Calculated values (rev-vdW-DF2, VASP 6.6.1) of the formation energy, maximum zone-centre phonon frequency without LO shift, density and mean nearest-neighbour distance for 7 crystals that contain nickel follow.

| crystal | structure | formation energy (eV/atom) | max. phonon at Γ, no LO shift (cm⁻¹) | density (g/cm³) | mean nearest-neighbour distance (Å) |
|---|---|---|---|---|---|
| NiTe2 | CdI2 type | -0.240 | 214 | 7.7 | 2.591 |
| NiBr2 | CdI2 type | -0.603 | 201 | 5.2 | 2.533 |
| NiBr2 | R-3m | -0.602 | 202 | 5.2 | 2.533 |
| NiO2 | CdI2 type | -0.860 | 634 | 5.1 | 1.877 |
| NiPbCl4 | C2/m | -0.942 | 238 | 4.7 | 2.501 |
| NiH2O2 | P-3m1 | -0.901 | 3596 | 4.0 | 1.198 |
| NiCl2 | CdI2 type | -0.761 | 261 | 3.7 | 2.385 |

Crystals with a larger mean nearest-neighbour distance mostly have a lower maximum zone-centre phonon frequency without LO shift. The tendency fails for NiTe2 and NiBr2 (CdI2 type). Although NiTe2 has the larger mean nearest-neighbour distance (2.591 Å against 2.533 Å), its maximum zone-centre phonon frequency without LO shift is higher (214 cm⁻¹ against 201 cm⁻¹). Of all entries, NiH2O2 has the highest maximum zone-centre phonon frequency without LO shift, at 3596 cm⁻¹, and NiBr2 (CdI2 type) the lowest, at 201 cm⁻¹.